Crystals of space group Pmm2: minimum direct gap and effective electron mass

The table lists minimum direct gap and effective electron mass for 6 crystals of space group Pmm2. All values were calculated with r2SCAN in the unnamed code. Geometries were taken from PBEsol relaxations done before these calculations.

| crystal | minimum direct gap (eV) | electron mass (mₑ) |
|---|---|---|
| K2NbSbO6 | 2.2 | 0.27 |
| Al2Ga4AsP5 | 1.9 | 0.37 |
| ZrSiGe2O6 | 2.7 | 0.38 |
| ZrHfGe2O6 | 2.2 | 0.50 |
| Zr4SO7 | 2.1 | 0.92 |
| ZrTiGe2O6 | 2.4 | 0.42 |

Zr4SO7 has the largest effective electron mass in the table, 0.92 mₑ. K2NbSbO6 has the smallest, 0.27 mₑ. No clear link between effective electron mass and minimum direct gap appears here.